Crystals that contain cobalt compared by density of states near the Fermi level and Fermi velocity

The table lists the density of states near the Fermi level and Fermi velocity of 9 crystals that contain cobalt, calculated with r2SCAN in GPAW. The crystal structures were relaxed beforehand with PBEsol. Mean atomic mass comes from the formula, not from the calculations.

```
crystal	DOS within 0.2 eV of the Fermi level (states/eV per atom)	mean Fermi velocity (×10⁵ m/s)	mean atomic mass (u)
CoNiSiGe (Pmm2)	0.5	3.1	55
FeCo (P4/nmm)	0.7	4.4	57
CrGaFeCo (F-43m)	0.6	2.8	59
GaCo (CsCl type)	0.5	2.8	64
Co2IN (P3m1)	1.0	2.2	65
Co2IN (P-4m2)	1.0	2.1	65
CrFeCoAg (F-43m)	0.8	2.4	69
CoNiSe2 (P-3m1)	0.8	3.4	69
TaCo2Cu (P4/mmm)	0.2	4.4	91
```

Crystals with a higher Fermi velocity mostly have a lower density of states near the Fermi level. Compare FeCo and CoNiSiGe: the Fermi velocity is 4.4 ×10⁵ m/s against 3.1 ×10⁵ m/s, so higher for FeCo, but the density of states near the Fermi level of FeCo, 0.7 states/eV per atom, is higher than the 0.5 states/eV per atom of CoNiSiGe.

Calculations of this kind leave open whether all these crystals can be made. Some are known only on paper.